For each of 14 films that contain tellurium, the surface energy and minimum direct gap were calculated with PBEsol, using VASP 6.6.1, and are entered in the table.

| crystal | crystal structure | film | surface energy (J/m²) | minimum direct gap (eV) |
|---|---|---|---|---|
| Mg3HgTe3S(11-20) | P3m1 | 4.5 Å | 0.256 | 2.408 |
| LiGaTe2(11-20) | R3m | 4.3 Å | 0.194 | 2.173 |
| KAlTe2(101) | I4/mcm | 8.0 Å | 0.381 | 2.102 |
| YTeF(11-20) | R-3m | 4.1 Å | 0.385 | 1.947 |
| SrGeTeO6(11-20) | P312 | 5.1 Å | 1.019 | 1.927 |
| MgZn2Te2Se(010) | Imm2 | 4.3 Å | 0.330 | 1.764 |
| CaPbTe2(11-20) | R-3m | 9.0 Å | 0.470 | 1.677 |
| HgCdTe2(11-20) | R3m | 4.6 Å | 0.189 | 1.600 |
| Hg5Te4S(100) | Imm2 | 6.8 Å | 0.195 | 0.771 |
| GeSnTe2(11-20) | R3m | 6.4 Å | 0.427 | 0.624 |
| Ge3TeSeS(11-20) | P3m1 | 5.9 Å | 0.414 | 0.561 |
| Pb4TeSe2S(110) | P4mm | 9.2 Å | 0.252 | 0.527 |
| SnPb2Te2Se(100) | Imm2 | 8.9 Å | 0.318 | 0.415 |
| PdTe2(001) | Pa-3 | 6.6 Å | 0.345 | 0.411 |

SrGeTeO6(11-20) has the highest surface energy, at 1.019 J/m². HgCdTe2(11-20) has the lowest, at 0.189 J/m². Between the minimum direct gap and the surface energy there is no clear connection in this set. For the 3 entries that contain germanium, the mean surface energy comes to 0.620 J/m², against 0.301 J/m² for the others. For YTeF(11-20) and SrGeTeO6(11-20) the minimum direct gap is almost equal (1.947 eV, 1.927 eV), while the surface energy is 0.385 J/m² for the first and 1.019 J/m² for the second.